A look at the maximum zone-centre phonon frequency without LO shift and mean nearest-neighbour distance of crystals that contain zinc

Here are 14 crystals that contain zinc, each with its maximum zone-centre phonon frequency without LO shift and mean nearest-neighbour distance. None of these numbers is measured. They come from optB88-vdW calculations that I ran in SIESTA 5.4.2.

\begin{tabular}{lrrr}
\hline
crystal & structure & max. phonon at Γ, no LO shift (cm⁻¹) & mean nearest-neighbour distance (Å) \\
\hline
ZnSn & I-4m2 & 147.7 & 2.8533 \\
HfZn & CsCl type & 173.3 & 2.8377 \\
ZnSnSb2 & I-42d & 190.8 & 2.7194 \\
ZnCu & CsCl type & 191.4 & 2.5590 \\
ZnHgSe2 & P3m1 & 215.0 & 2.5283 \\
ZnHgSeS & R3m & 285.4 & 2.4645 \\
ZrZn2 & cubic Laves & 312.7 & 2.7395 \\
CaZnO2 & P-4m2 & 477.0 & 2.0897 \\
ZnCdO2 & P-4m2 & 483.7 & 2.0604 \\
SrZnO2 & P4/mmm & 489.8 & 2.1967 \\
ZnPb3O4 & I4mm & 516.0 & 2.1662 \\
ZnSnN2 & R-3m & 532.1 & 2.2664 \\
ZnGeN2 & R-3m & 611.0 & 2.1157 \\
ZnSiN2 & R-3m & 700.9 & 2.0123 \\
\hline
\end{tabular}

The maximum zone-centre phonon frequencies without LO shift range from 147.7 cm⁻¹ for ZnSn up to 700.9 cm⁻¹ for ZnSiN2. Crystals with a higher maximum zone-centre phonon frequency without LO shift mostly turn out to have a smaller mean nearest-neighbour distance. The tendency does not hold for ZnSnN2 compared with CaZnO2. Although the maximum zone-centre phonon frequency without LO shift of ZnSnN2 is higher (532.1 cm⁻¹ against 477.0 cm⁻¹), its mean nearest-neighbour distance, 2.2664 Å, is larger than the 2.0897 Å of CaZnO2. ZrZn2 and ZnCu also go against the trend. With 312.7 cm⁻¹, the maximum zone-centre phonon frequency without LO shift of ZrZn2 is higher than the 191.4 cm⁻¹ of ZnCu, but its mean nearest-neighbour distance is larger, at 2.7395 Å compared with 2.5590 Å. Splitting the table in two, I get a mean maximum zone-centre phonon frequency without LO shift of 614.7 cm⁻¹ for the 3 crystals that contain nitrogen and of 316.6 cm⁻¹ for the rest.